# Point defects in crystals that contain magnesium: maximum gap near the Fermi level and defect formation energy

What follows are the calculated maximum gap near the Fermi level and defect formation energy of 10 point defects in crystals that contain magnesium. The method was PBE, and the program was VASP.

| crystal | crystal structure | defect | max. gap near the Fermi level (eV) | defect formation energy (eV) |
|---|---|---|---|---|
| Mg3Zn4CdO8 | Pm | Mg vacancy (site 2 of 3), cell of 31 atoms | 1.47 | 7.95 |
| Mg4SiSnO8 | F-43m | Sn-on-Mg antisite, cell of 28 atoms | 1.39 | 5.19 |
| MgZnO2 | P3m1 | Mg-on-Zn antisite (site 2 of 4), cell of 48 atoms | 1.61 | -2.48 |
| MgTe | wurtzite | Mg vacancy, −0.75% biaxial strain in the (0001) plane, cell of 35 atoms | 2.16 | 3.94 |
| MgZn3O4 | R3m | Zn-on-Mg antisite, cell of 32 atoms | 0.95 | 2.40 |
| MgZnCdO3 | P3m1 | Mg vacancy, cell of 23 atoms | 0.61 | 7.98 |
| MgZnSe2 | P3m1 | Se vacancy (next to 3 Mg and 1 Zn), cell of 35 atoms | 1.66 | 3.57 |
| MgGeO3 | R32 | Ge vacancy, cell of 39 atoms | 2.71 | 9.95 |
| MgZn3Cd2O6 | P3m1 | O vacancy (site 2 of 6), cell of 35 atoms | 0.68 | 3.25 |
| LiMg6GaO8 | P4/mmm | O vacancy (next to 6 Mg), cell of 31 atoms | 0.86 | 6.73 |

- Of all the crystals here, the Ge vacancy in MgGeO3 has the highest defect formation energy, at 9.95 eV. The Mg-on-Zn antisite in MgZnO2 has the lowest, at -2.48 eV.
- Knowing the defect formation energy of a crystal here says little about its maximum gap near the Fermi level.
- The defect formation energy of the Mg vacancy in Mg3Zn4CdO8 is 7.95 eV, and that of the Mg vacancy in MgZnCdO3 is 7.98 eV. These are nearly the same. The maximum gap near the Fermi level, 1.47 eV against 0.61 eV, is clearly not.

All defects here are neutral. Their energies assume that atoms are exchanged with the pure elements.